### Calculated maximum zone-centre phonon frequency without LO shift, density and volume per atom for crystals of space group P3m1

This table records the calculated maximum zone-centre phonon frequency without LO shift, density and volume per atom for 13 crystals of space group P3m1. All calculations were done with SevenNet-l3i5 in SevenNet.

```
crystal	max. phonon at Γ, no LO shift (cm⁻¹)	density (g/cm³)	volume per atom (Å³)
Mg2PBr	294.68	2.86	23.1
Mg4TeSeS2	357.96	2.87	26.6
NaGaSO	421.18	3.29	17.8
Ge3Sn	219.04	5.28	26.5
MgHg2S3	324.57	5.60	25.8
AlBBiAs	587.15	5.88	22.7
CdGeN2	754.69	6.32	14.0
YScBi2O6	513.53	7.58	14.2
TiTa2V5C4	620.26	8.16	12.1
Nb3Al2W3C4	633.04	9.80	13.2
HfTiTaN3	498.83	11.57	10.8
HfNbW2N4	706.69	13.28	10.9
CrW7N8	604.80	14.99	10.0
```

Of the crystals in the table, CrW7N8 had the highest density, at 14.99 g/cm³, and Mg2PBr the lowest density, at 2.86 g/cm³. The volume per atom and the density mostly ran in opposite directions: crystals with a larger volume per atom generally showed a lower density. Comparing Ge3Sn with Mg2PBr went against the tendency: the volume per atom of Ge3Sn was larger (26.5 Å³ against 23.1 Å³), yet its density was higher (5.28 g/cm³ against 2.86 g/cm³). Since density is mean atomic mass over volume per atom, the heavier atoms of Ge3Sn (84.1 u, compared with 39.9 u for Mg2PBr) made it the denser of the two despite its larger volume per atom.